**Calculated volume per atom and median optical transition energy for crystals of three elements**

Values of volume per atom and median optical transition energy were calculated for 14 crystals of three elements using PBEsol in VASP and are tabulated here. The mean atomic mass is not a calculated result but follows directly from the formula.

```
crystal,volume per atom (Å³),mean atomic mass (u),median optical transition energy (eV)
ScCuS2 (I-42d),20.30,43.2,3.51
Ba3PbO4 (Amm2),20.02,85.4,6.02
KNbO3 (R3m),12.83,36.0,5.37
Mg2ZnAs2 (P3m1),19.80,52.8,3.34
TaTlF8 (Amm2),13.74,53.7,8.02
Al7InN8 (P-3m1),9.07,26.0,8.36
In6FeOs (Pmn2_1),21.39,116.9,2.23
TiSnO3 (P4mm),12.93,42.9,5.47
AlCuS2 (Pmn2_1),18.19,38.7,4.92
AlCuO2 (P6_3/mmc),9.92,30.6,4.46
LaSeO (Cmce),20.26,78.0,4.50
SiSn6O8 (F-43m),18.14,57.9,4.66
Be8S7O (Imm2),13.72,19.5,7.34
Al6As5N (P31m),20.14,45.9,4.25
```

At 8.36 eV, the median optical transition energy of Al7InN8 is the highest in the set. The median optical transition energy of In6FeOs, 2.23 eV, is the lowest. In general, a larger volume per atom goes with a lower median optical transition energy in this table. Ba3PbO4 is an exception to this: its volume per atom is larger than that of AlCuO2 (20.02 Å³ against 9.92 Å³), yet its median optical transition energy is higher (6.02 eV against 4.46 eV). A further case concerns TaTlF8 and KNbO3. Here TaTlF8 has the larger volume per atom, 13.74 Å³ against 12.83 Å³ for KNbO3, and its median optical transition energy (8.02 eV) is still higher than that of KNbO3 (5.37 eV). The volume per atom is almost equal for ScCuS2 and Ba3PbO4, at 20.30 Å³ and 20.02 Å³. Their median optical transition energy differs clearly, with 3.51 eV against 6.02 eV.